Elastic constant C44, transverse speed of sound and longitudinal speed of sound computed for a set of crystals that contain phosphorus

Each of the 7 crystals that contain phosphorus in the table was calculated with PET-OMAD-S in UPET, and the table gives the resulting elastic constant C44, transverse speed of sound and longitudinal speed of sound.

| crystal | structure | C44 (GPa) | transverse speed of sound (km/s) | longitudinal speed of sound (km/s) |
|---|---|---|---|---|
| Al4AsP3 | I-42m | 53.64 | 3.9 | 6.989 |
| Na3P | P6_3/mmc | 11.10 | 2.9 | 4.960 |
| CaTiPN | R3m | 99.42 | 4.0 | 7.343 |
| Sn3P4 | P6_3/m | 16.26 | 1.9 | 3.781 |
| Ga7Sb3P4 | R3 | 32.89 | 2.7 | 4.777 |
| NaSrP | half-Heusler | 10.19 | 2.2 | 4.095 |
| GaIn3P4 | P-4m2 | 44.26 | 2.7 | 4.927 |

In most pairs of crystals, the one with the higher transverse speed of sound also has the higher longitudinal speed of sound.